For 7 crystals that contain palladium I give here the formation energy, density of states near the Fermi level and volume per atom. The values come from my own calculations with optB88-vdW, run in CP2K.

| crystal | formation energy (eV/atom) | DOS within 0.2 eV of the Fermi level (states/eV per atom) | volume per atom (Å³) |
|---|---|---|---|
| TiPd (CsCl type) | −0.494 | 1.576 | 15.95 |
| PdSi (Pnma) | −0.398 | 0.287 | 15.37 |
| Pd2SiGe (Pmma) | −0.301 | 0.239 | 15.83 |
| PdIrGe2 (Pmc2_1) | −0.289 | 0.195 | 16.71 |
| GaAuPd2Sn (P3m1) | −0.219 | 0.499 | 19.52 |
| AgAuPd2Sn (P3m1) | −0.096 | 0.448 | 19.86 |
| AuPdSi2 (Cmcm) | 0.045 | 0.389 | 16.70 |

- The highest formation energy in the table belongs to AuPdSi2 (0.045 eV/atom), the lowest to TiPd (−0.494 eV/atom).
- Where one crystal has a larger volume per atom than another, its formation energy is usually higher too.
- The tendency does not hold for GaAuPd2Sn and AuPdSi2: with 19.52 Å³ the volume per atom of GaAuPd2Sn is larger than the 16.70 Å³ of AuPdSi2, while the formation energy of GaAuPd2Sn, −0.219 eV/atom, is lower than that of AuPdSi2, 0.045 eV/atom.